Using the unnamed code with HISS, we calculated the densities of states near the Fermi level of 7 crystals of space group P4/mmm, and the results are collected in the table. All crystal structures had been relaxed with r2SCAN before these calculations. Mean atomic mass is not a calculated result but follows from the chemical formula.

<table>
<tr><th>crystal</th><th>mean atomic mass (u)</th><th>DOS within 0.2 eV of the Fermi level (states/eV per atom)</th></tr>
<tr><td>TiTa4Mo5</td><td>125</td><td>0.81</td></tr>
<tr><td>Ta3WMo2</td><td>153</td><td>0.65</td></tr>
<tr><td>TaNb4Mo5</td><td>103</td><td>0.60</td></tr>
<tr><td>Zr2Hf2O</td><td>111</td><td>0.49</td></tr>
<tr><td>TaMo2</td><td>124</td><td>0.39</td></tr>
<tr><td>NiPdSn4</td><td>107</td><td>0.32</td></tr>
<tr><td>InNiCu2</td><td>75</td><td>0.29</td></tr>
</table>

TiTa4Mo5 has the highest density of states near the Fermi level in the table, at 0.81 states/eV per atom, and InNiCu2 the lowest, at 0.29 states/eV per atom. Crystals with a higher mean atomic mass mostly have a higher density of states near the Fermi level as well, though not without exceptions. For TaMo2 (mean atomic mass 124 u, density of states near the Fermi level 0.39 states/eV per atom) and TaNb4Mo5 (mean atomic mass 103 u, density of states near the Fermi level 0.60 states/eV per atom), the tendency fails: the higher mean atomic mass belongs to TaMo2, yet its density of states near the Fermi level is lower.